A table of formation energy and maximum atomic spin moment for crystals that contain iron

I ran PBE calculations in Quantum ESPRESSO for 11 crystals that contain iron, and the table below gives the formation energy and maximum atomic spin moment that came out of them.

| crystal | formation energy (eV/atom) | max. spin moment of an atom (μB) |
|---|---|---|
| HfFe2O4 (spinel) | −1.882 | 3.4 |
| FeCo (R-3m) | 0.056 | 2.5 |
| MnFe2CoNi8 (P4mm) | −0.105 | 3.3 |
| MnFe2 (Fmmm) | 0.064 | 2.3 |
| Fe5Co3 (Cmmm) | −0.041 | 2.7 |
| MgZnFeNi (Pmm2) | 0.035 | 2.7 |
| Fe2Ni3Pd2Ir (Pmm2) | −0.018 | 3.1 |
| Ti2FeNiO6 (R3) | −2.133 | 3.5 |
| BaCaFe2O6 (P4/mmm) | −1.940 | 2.8 |
| Fe2Ni (Cmcm) | −0.005 | 2.6 |
| FePb2O3 (Immm) | −0.944 | 2.6 |

Of all the crystals in the table, Ti2FeNiO6 has the largest maximum atomic spin moment, at 3.5 μB, while MnFe2 has the smallest, at 2.3 μB. The maximum atomic spin moment tends to move opposite to the formation energy, in the sense that crystals whose formation energy is higher mostly have a smaller maximum atomic spin moment. Fe2Ni3Pd2Ir and FePb2O3 go against the trend. With a formation energy of −0.018 eV/atom, Fe2Ni3Pd2Ir lies above FePb2O3 at −0.944 eV/atom, while its maximum atomic spin moment is larger, at 3.1 μB against 2.6 μB.